Calculations with mBJ in VASP 6.6.1 gave the band gaps of 10 crystals that contain barium. The table below shows the results. The geometries come from an earlier relaxation with PBEsol. The mean atomic mass comes from the formula alone, not from the calculations.

<table>
<tr><th>crystal</th><th>structure</th><th>band gap (eV)</th><th>mean atomic mass (u)</th></tr>
<tr><td>Ba2HfTiO6</td><td>Amm2</td><td>3.574</td><td>59.7</td></tr>
<tr><td>Ba2Na2H3F3</td><td>P-4m2</td><td>5.101</td><td>38.1</td></tr>
<tr><td>BaMg2As2</td><td>P-3m1</td><td>1.679</td><td>67.2</td></tr>
<tr><td>BaSrZr2O6</td><td>Amm2</td><td>4.282</td><td>50.3</td></tr>
<tr><td>BaAgAs</td><td>P6_3/mmc</td><td>0.546</td><td>106.7</td></tr>
<tr><td>BaSrZr2O6</td><td>P4/mmm</td><td>4.265</td><td>50.3</td></tr>
<tr><td>BaAgSb</td><td>P6_3/mmc</td><td>0.294</td><td>122.3</td></tr>
<tr><td>BaMg2Sb2</td><td>P-3m1</td><td>1.326</td><td>85.9</td></tr>
<tr><td>Ba4Te3Se</td><td>Pm-3m</td><td>2.352</td><td>126.4</td></tr>
<tr><td>BaSr2CaZr4O12</td><td>Imm2</td><td>4.497</td><td>45.5</td></tr>
</table>

The table shows a tendency. The higher the mean atomic mass, the smaller the band gap, in most cases. Ba4Te3Se goes against this tendency when set beside BaAgAs. Its mean atomic mass is higher (126.4 u against 106.7 u). Its band gap is larger (2.352 eV against 0.546 eV).